The minimum direct gap, ionisation energy and mean nearest-neighbour distance shown in the table for 9 films with (100) faces are not measured but computed, using r2SCAN as implemented in the unnamed plane-wave code.

```
crystal          crystal structure    film  minimum direct gap (eV)  ionisation energy (eV)  mean nearest-neighbour distance (Å)
LiSiNO(100)                 Pca2_1   5.2 Å                    4.033                    6.05                               1.6757
Li2MgZrO4(100)               I-4m2   6.3 Å                    3.446                    5.32                               2.0449
LiLaTiO4(100)               P4/nmm   7.5 Å                    3.428                    5.35                               1.9951
ZnCd2S3(100)                    C2  18.0 Å                    2.035                    6.28                               2.3971
BaAgSeF(100)                P4/nmm   4.3 Å                    1.566                    4.31                               2.5900
Ga2In3As5(100)                Imm2   8.4 Å                    1.344                    5.19                               2.5137
YSc4N5(100)                   C2/m  14.1 Å                    0.582                    3.89                               2.1496
CaZnBiF(100)                P4/nmm   4.2 Å                    0.438                    3.15                               2.4159
In2CuAsSe2(100)              I-4m2   8.4 Å                    0.343                    4.76                               2.5030
```

Crystals with a larger mean nearest-neighbour distance tend to have a smaller minimum direct gap, although this is a tendency rather than a strict rule. BaAgSeF(100) and CaZnBiF(100) run against this tendency. BaAgSeF(100) has the larger mean nearest-neighbour distance (2.5900 Å against 2.4159 Å), while its minimum direct gap of 1.566 eV is larger than the 0.438 eV of CaZnBiF(100). Of all the crystals in the table, BaAgSeF(100) has the largest mean nearest-neighbour distance, at 2.5900 Å, whereas LiSiNO(100) has the smallest mean nearest-neighbour distance, at 1.6757 Å.